The table lists volume per atom, formation energy and band gap on the k-point mesh for 9 crystals that contain antimony, calculated with PBE+U in VASP 6.6.1. Gaps under 0.1 eV are given as zero. Calculations of this kind do not show whether all of these crystals can be made. Some of them exist only on paper.

```
crystal              volume per atom (Å³)  formation energy (eV/atom)  gap on the k-point mesh (eV)
Gd3GaSb3 (Cmce)                      29.0                       -0.74                          0.00
Gd3NbSb5 (P6_3/mcm)                  26.0                       -0.76                          0.00
Eu2Mn2Zn3Sb (Cmcm)                   22.3                       -0.18                          0.00
Mn2PbSb3O8 (Ama2)                    16.9                       -1.82                          0.97
Ca2CrSbO5 (Ima2)                     13.8                       -2.57                          1.33
LiNi2SbO4 (P4/nmm)                   13.0                       -1.49                          1.67
Na2V3SbO8 (C2/m)                     12.6                       -2.31                          1.69
Fe4B3SbO10 (Cm)                      11.6                       -2.08                          3.00
Li6Mn5SbO12 (C2/m)                   10.9                       -2.12                          0.17
```

Crystals with a larger volume per atom mostly have a smaller band gap on the k-point mesh. The tendency does not hold for LiNi2SbO4 compared with Li6Mn5SbO12. Although the volume per atom of LiNi2SbO4 is larger (13.0 Å³ against 10.9 Å³), its band gap on the k-point mesh, 1.67 eV, is larger than the 0.17 eV of Li6Mn5SbO12. Averaged over the 6 crystals that contain oxygen, the volume per atom is 13.1 Å³. Averaged over the rest, it is 25.8 Å³.